## Calculated effective electron mass, mean nearest-neighbour distance and band gap for crystals that contain zinc

What follows is a table of effective electron mass, mean nearest-neighbour distance and band gap for 11 crystals that contain zinc, computed with PBEsol in Quantum ESPRESSO.

```
crystal                   electron mass (mₑ)  mean nearest-neighbour distance (Å)  band gap (eV)
Ca2ZnN2 (I4/mmm)                        1.21                               2.0406          0.664
TiZnNi3SiO8 (R3m)                       2.00                               1.8265          0.679
Zn5Cd2Te7 (R3m)                         0.08                               2.6535          0.822
Zn2BrCl3 (P-6m2)                        0.22                               2.3815          0.848
Zn4AlInO7 (P6_3/mmc)                    0.22                               1.9525          1.254
ZnSn2O3 (C2/m)                          0.43                               2.1024          1.324
MgZn5Se6 (Pmm2)                         0.11                               2.4465          1.398
MgZn3Ge4O12 (C2)                        0.29                               1.8070          2.124
ZnCd2F6 (P-3m1)                         0.37                               2.2078          2.775
KZnF3 (cubic perovskite)                0.44                               2.1913          3.711
BaZnCO3F2 (P6_3/m)                      0.53                               1.7529          5.008
```

- Of the crystals in the table, BaZnCO3F2 has the largest band gap (5.008 eV) and Ca2ZnN2 the smallest band gap (0.664 eV).
- The band gap does not follow the mean nearest-neighbour distance in any obvious way in this set.
- If you separate out the 3 crystals that contain fluorine, their mean band gap is 3.831 eV, compared with 1.139 eV for the rest.

Expect PBEsol band gaps to be smaller than what is measured, as is usually the case. Keep in mind that calculations like these don't tell us whether all of these crystals can actually be made. Some of them exist only on paper.